What follows is a table of 16 crystals of space group P-6m2. The density, elastic constant C33 and minimum optical phonon frequency given for each were calculated in the unnamed plane-wave code with r2SCAN.

<table>
<tr><th>crystal</th><th>density (g/cm³)</th><th>C33 (GPa)</th><th>min. optical phonon at Γ (cm⁻¹)</th></tr>
<tr><td>Ta3VN4</td><td>13.14</td><td>872.81</td><td>105</td></tr>
<tr><td>TaMoN2</td><td>12.11</td><td>742.07</td><td>156</td></tr>
<tr><td>Nb2WCN2</td><td>10.47</td><td>681.59</td><td>132</td></tr>
<tr><td>TiTaN2</td><td>10.59</td><td>665.21</td><td>173</td></tr>
<tr><td>RhRu3</td><td>12.44</td><td>628.63</td><td>125</td></tr>
<tr><td>Zr3HfN4</td><td>8.83</td><td>552.18</td><td>105</td></tr>
<tr><td>Hf3MoN4</td><td>12.75</td><td>544.68</td><td>63</td></tr>
<tr><td>HfMo3N4</td><td>10.41</td><td>541.77</td><td>81</td></tr>
<tr><td>TiCo6Mo</td><td>9.27</td><td>521.24</td><td>147</td></tr>
<tr><td>Sc2InCuO4</td><td>5.11</td><td>360.46</td><td>48</td></tr>
<tr><td>YAlN2</td><td>4.27</td><td>292.86</td><td>−370</td></tr>
<tr><td>TiAl2Rh</td><td>5.58</td><td>265.53</td><td>136</td></tr>
<tr><td>Ni3Cu3Sn2</td><td>9.50</td><td>263.99</td><td>92</td></tr>
<tr><td>Cu3Pd3Sn2</td><td>10.23</td><td>242.05</td><td>57</td></tr>
<tr><td>ScAlBi2O6</td><td>7.08</td><td>236.46</td><td>43</td></tr>
<tr><td>Ni2SeS</td><td>6.67</td><td>188.64</td><td>97</td></tr>
</table>

- Of all the crystals in the table, Ta3VN4 has the highest elastic constant C33, 872.81 GPa, and Ni2SeS the lowest, 188.64 GPa.
- A higher elastic constant C33 mostly goes together with a higher density in this table, although some crystals depart from this.
- Exceptions exist, and Nb2WCN2 and Hf3MoN4 provide one. Although Nb2WCN2 has the higher elastic constant C33 of the two, 681.59 GPa against 544.68 GPa, its density of 10.47 g/cm³ is lower than that of Hf3MoN4, 12.75 g/cm³.

In the table, a negative frequency denotes an imaginary one. Its presence tells us that the structure is not stable in the form considered here.